We worked through 12 crystals that contain bromine in VASP, computing the mean nearest-neighbour distance and band gap of each with r2SCAN, and the results went into the table below.

```
crystal,structure,mean nearest-neighbour distance (Å),band gap (eV)
NaSr2SiBr,P4mm,2.99,0.0
Rb2TaBr6,Fm-3m,2.83,0.0
K2InAgBr6,Fm-3m,2.93,0.7
In2BrCl,Amm2,2.90,1.3
TiZnBr6,R-3,2.53,1.4
Mg4CBr4,I4/mmm,2.58,1.5
Ag2BrCl,P-4m2,2.62,1.5
Tl2SnBr6,Fm-3m,2.86,1.5
InCdS2Br,C2/m,2.64,1.8
KPb2Br5,I4/mcm,3.03,3.4
NaBBr4,Cmcm,2.19,4.9
K2BrCl,R-3m,3.20,5.2
```

For NaSr2SiBr and KPb2Br5 the mean nearest-neighbour distance was practically the same (2.99 Å and 3.03 Å), while the band gap was not, with 0.0 eV for NaSr2SiBr and 3.4 eV for KPb2Br5. Put side by side, mean nearest-neighbour distance and band gap showed no clear relation for these crystals. Among the 3 crystals that contain potassium, the average band gap was 3.1 eV, against 1.5 eV among all the others.